Calculated volume per atom, longitudinal speed of sound, Poisson's ratio and transverse speed of sound for crystals that contain tungsten

For 10 crystals that contain tungsten, the volume per atom, longitudinal speed of sound, Poisson's ratio and transverse speed of sound were calculated with r2SCAN in the unnamed plane-wave code. The results are given below.

| crystal | volume per atom (Å³) | longitudinal speed of sound (km/s) | Poisson's ratio | transverse speed of sound (km/s) |
|---|---|---|---|---|
| WPbO4 (I4_1/amd) | 17.335 | 3.6 | 0.392 | 1.51 |
| ZnWO3 (C2/m) | 11.290 | 5.2 | 0.370 | 2.37 |
| CaWO4 (I4_1/amd) | 15.028 | 4.8 | 0.337 | 2.36 |
| RuWSi (half-Heusler) | 16.195 | 5.8 | 0.335 | 2.90 |
| TaW7 (P-4m2) | 16.358 | 5.1 | 0.310 | 2.66 |
| WSn2 (P6_422) | 19.431 | 4.6 | 0.275 | 2.54 |
| WO3 (P6/mmm) | 14.930 | 7.5 | 0.239 | 4.37 |
| NbAl6W (Cmmm) | 15.279 | 6.9 | 0.218 | 4.15 |
| WSi2 (P6_222) | 13.337 | 6.8 | 0.217 | 4.08 |
| TaWSi4 (C2/m) | 13.938 | 6.9 | 0.169 | 4.36 |

The largest and smallest values of longitudinal speed of sound are found for WO3 (7.5 km/s) and WPbO4 (3.6 km/s) respectively. There is a positive tendency: where the transverse speed of sound is higher, the longitudinal speed of sound is usually higher.

The tendency does not hold for TaW7 and ZnWO3. Although TaW7 has a higher transverse speed of sound (2.66 km/s against 2.37 km/s), its longitudinal speed of sound is lower (5.1 km/s against 5.2 km/s). Averaged over the 3 crystals that contain silicon, the longitudinal speed of sound is 6.5 km/s. For the rest of the table the mean is 5.4 km/s.